Listed here are 13 point defects in crystals that contain oxygen with their distance to the site's neighbours and change in volume per atom, as calculated with PBE in VASP 6.6.1.

| crystal | crystal structure | defect | mean distance to neighbours (Å) | change in volume (%) |
|---|---|---|---|---|
| CaCu2O3 | Pmmn | Li-doped, cell of 24 atoms | 2.08 | -0.96 |
| CaCu2O2 | I4_1/amd | 25% N | 1.82 | -0.46 |
| MgZn5O6 | Cm | 8.33% N | 1.96 | -0.09 |
| Zn2Ni3O8 | P6_3mc | N-doped, cell of 26 atoms | 1.86 | 0.22 |
| WO3 | P-42_1m | 4.17% N | 1.83 | 0.55 |
| WGeO5 | Pmma | V-doped, cell of 28 atoms | 2.13 | 0.55 |
| Al3GaO6 | R3 | 8.33% Si | 1.83 | 0.88 |
| AlInCu2O4 | R-3m | Pb-doped, cell of 32 atoms | 2.28 | 2.25 |
| Li3PO4 | Pmn2_1 | Na-doped, cell of 32 atoms | 2.26 | 2.91 |
| SiGeSn2O8 | Cmm2 | Bi-doped, cell of 24 atoms | 2.19 | 3.41 |
| SiSn3O8 | Cmmm | Bi-doped, cell of 24 atoms | 2.20 | 3.46 |
| Ba2ZrTiO6 | P4mm | Cl-doped, cell of 40 atoms | 2.49 | 4.70 |
| MgO2 | Pa-3 | 12.5% Cl | 2.21 | 13.77 |

On the whole, the distance to the site's neighbours is larger where the change in volume per atom is larger. WO3 with 4.17% N has a larger change in volume per atom than Li-doped CaCu2O3 (0.55 % against -0.96 %), yet its distance to the site's neighbours is smaller: 1.83 Å against 2.08 Å. No crystal here exceeds the change in volume per atom of MgO2 with 12.5% Cl, which is 13.77 %, and none falls below that of Li-doped CaCu2O3, which is -0.96 %.